# How crystals that contain lanthanum differ in mean nearest-neighbour distance, minimum direct gap and formation energy

For 16 crystals that contain lanthanum, the mean nearest-neighbour distance, minimum direct gap and formation energy shown below come from calculations with PBEsol, run in the unnamed code. No calculation was needed for the mean atomic mass, which the formula determines.

\begin{tabular}{lrrrrr}
\hline
crystal & structure & mean atomic mass (u) & mean nearest-neighbour distance (Å) & minimum direct gap (eV) & formation energy (eV/atom) \\
\hline
LaAl2BO6 & R32 & 29.97 & 1.706 & 3.1 & -2.66 \\
LaYSiGeO7 & P1 & 40.05 & 1.796 & 4.3 & -2.95 \\
LaNb2AgO7 & I-4m2 & 49.51 & 2.027 & 0.9 & -2.57 \\
La2ScAlO6 & P2\_1/c & 44.58 & 2.028 & 4.3 & -3.49 \\
LaTaSn2O6 & Pmm2 & 65.33 & 2.043 & 1.3 & -2.25 \\
La2MgTiO6 & R-3 & 44.60 & 2.044 & 3.3 & -3.34 \\
La2ScAlO6 & P4/mmm & 44.58 & 2.067 & 2.9 & -3.39 \\
La2TiPbO6 & R-3 & 62.89 & 2.099 & 2.1 & -2.85 \\
LaLuSc2O6 & R3 & 49.98 & 2.100 & 4.3 & -3.57 \\
KLaScTaO6 & P4mm & 49.99 & 2.127 & 2.0 & -3.16 \\
La3Lu3Ga2O10 & Fmm2 & 68.95 & 2.130 & 0.8 & -2.81 \\
Ca2LaNbO6 & Fm-3m & 40.80 & 2.208 & 3.0 & -2.78 \\
La4Y2O9 & R3 & 58.50 & 2.326 & 4.0 & -3.49 \\
LaZnPO & P4/nmm & 62.82 & 2.407 & 0.5 & -1.92 \\
CaLa3As3S & P-6m2 & 89.20 & 2.883 & 0.8 & -1.31 \\
La2Se3 & P-3m1 & 102.95 & 2.969 & 1.7 & -1.95 \\
\hline
\end{tabular}

Looking at mean nearest-neighbour distance alone, La2Se3 leads with 2.969 Å, and LaAl2BO6 trails with 1.706 Å. Where the mean nearest-neighbour distance is larger, the mean atomic mass is mostly higher too. Ca2LaNbO6 and LaTaSn2O6 go against this tendency. Ca2LaNbO6 has the larger mean nearest-neighbour distance (2.208 Å against 2.043 Å), yet its mean atomic mass is lower than that of LaTaSn2O6: 40.80 u compared with 65.33 u.